In the table, 12 crystals that contain zinc are given with their effective hole mass and formation energy, which were obtained from PBEsol calculations in VASP 6.6.1.

```
crystal      structure  hole mass (mₑ)  formation energy (eV/atom)
ZnGeN2           I-42d            0.40                     −0.3363
Mg3Zn3Se4S2      P-4m2            0.44                     −0.9758
Mg2Zn3Se5          R3m            0.33                     −0.8711
Zn2CdSn3O6          Cm            0.34                     −1.3147
ZnSiO3            R-3c            1.67                     −1.9879
Mg2Zn2CdS5         R3m            0.56                     −0.9919
ZnAl2SnN4           Pm            0.49                     −0.7296
Zn2Pb2Te3S          Pm            0.35                     −0.3416
ZnPbTe2            R3m            0.38                     −0.2148
Mg5ZnO6             Cm            2.51                     −2.5390
MgZn4CdO6         P3m1            0.56                     −1.5917
MgZnCdO3            P1            0.52                     −1.7269
```

The highest formation energy in the table is found for ZnPbTe2 (−0.2148 eV/atom), the lowest for Mg5ZnO6 (−2.5390 eV/atom). In general, the formation energy is lower where the effective hole mass is larger. An exception is found for ZnAl2SnN4 and Zn2CdSn3O6: the effective hole mass of ZnAl2SnN4 is larger (0.49 mₑ against 0.34 mₑ), yet its formation energy is higher (−0.7296 eV/atom against −1.3147 eV/atom).